# Results for crystals of two elements: density of states near the Fermi level and Fermi velocity

For 9 crystals of two elements we calculated the density of states near the Fermi level and Fermi velocity with TM in VASP 6.6.1, and the results are in the table below. These calculations start from structures that had already been relaxed with r2SCAN. The mean atomic mass column is taken from the formula rather than from the calculations.

| crystal | structure | mean atomic mass (u) | DOS within 0.2 eV of the Fermi level (states/eV per atom) | mean Fermi velocity (×10⁵ m/s) |
|---|---|---|---|---|
| Mn2Al | I4/mmm | 46 | 0.94 | 2.1 |
| Cu2Ge | antifluorite | 67 | 0.39 | 10.3 |
| NbNi3 | I4/mmm | 67 | 0.42 | 4.0 |
| Ti2Pd | I4/mmm | 67 | 0.63 | 4.2 |
| TiMo | P4/nmm | 72 | 1.40 | 3.1 |
| FeMo | P4/nmm | 76 | 0.85 | 3.2 |
| NbRh | P4/mmm | 98 | 0.83 | 6.1 |
| PdTe | NiAs type | 117 | 0.53 | 5.6 |
| InPt3 | Cu3Au type | 175 | 0.77 | 3.9 |

The Fermi velocity ranges from 2.1 ×10⁵ m/s for Mn2Al up to 10.3 ×10⁵ m/s for Cu2Ge. On the whole, the Fermi velocity and the density of states near the Fermi level move in opposite directions: a higher Fermi velocity tends to come with a lower density of states near the Fermi level. NbRh and NbNi3 do not follow this. The Fermi velocity of NbRh is higher (6.1 ×10⁵ m/s versus 4.0 ×10⁵ m/s), but its density of states near the Fermi level of 0.83 states/eV per atom is higher than the 0.42 states/eV per atom of NbNi3.